**Calculated density, volume per atom and minimum direct gap of crystals that contain aluminium**

I calculated the density, volume per atom and minimum direct gap of 10 crystals that contain aluminium with rev-vdW-DF2 in VASP and list the results in the table below.

```
crystal,structure,density (g/cm³),volume per atom (Å³),minimum direct gap (eV)
AlCl3,C2/m,2.5,22.1,5.10
AlGa5As6,P3m1,4.9,23.3,0.33
Al3B3PN5,Cm,2.4,12.1,1.65
Al3B3PN5,Amm2,2.6,11.4,1.54
Al2O3,C2/m,3.6,9.5,4.90
AlBN2,Aem2,2.7,10.1,3.30
AlSnPS,P3m1,3.6,24.4,0.73
GaAlAs2,P-4m2,4.4,23.3,0.86
AlB7N8,Amm2,2.4,9.3,2.98
TaAlPb2O6,P4/mmm,9.7,12.4,1.50
```

AlSnPS shows the largest volume per atom in the table, 24.4 Å³, while AlB7N8 shows the smallest, 9.3 Å³. In general, the volume per atom is smaller where the minimum direct gap is larger, although the trend is not strict. An exception is found for AlCl3 and Al3B3PN5 (Amm2): the minimum direct gap of AlCl3 is larger (5.10 eV against 1.54 eV), yet its volume per atom is larger (22.1 Å³ against 11.4 Å³).